I ran r2SCAN calculations in VASP for 8 crystals that contain tin and collected their minimum direct gaps in the table below. All structures used here had already been relaxed with PBEsol. I derived the mean atomic mass from each formula. It is not an output of the calculations.

| crystal | structure | mean atomic mass (u) | minimum direct gap (eV) |
|---|---|---|---|
| SnPb4S5 | R-3m | 110.8 | 0.3 |
| Mg2Sn3O5 | Imm2 | 48.5 | 2.1 |
| SiGeSn | C2/m | 73.1 | 0.5 |
| HfW2SnN4O4 | Cm | 65.4 | 2.0 |
| Ba2TiSnO6 | P4mm | 53.7 | 3.5 |
| Na2CdSnS4 | I-42m | 50.7 | 2.7 |
| HfTiSn2O6 | Fm-3m | 56.0 | 2.2 |
| TiSn3Se2S6 | C2 | 62.9 | 0.4 |

In general, a larger minimum direct gap goes with a lower mean atomic mass in this set, with some exceptions. One exception is Ba2TiSnO6: its minimum direct gap is larger than that of Mg2Sn3O5 (3.5 eV against 2.1 eV), yet its mean atomic mass is higher (53.7 u against 48.5 u).

Some of these crystals exist only on paper, and calculations like these do not show which of them can be made.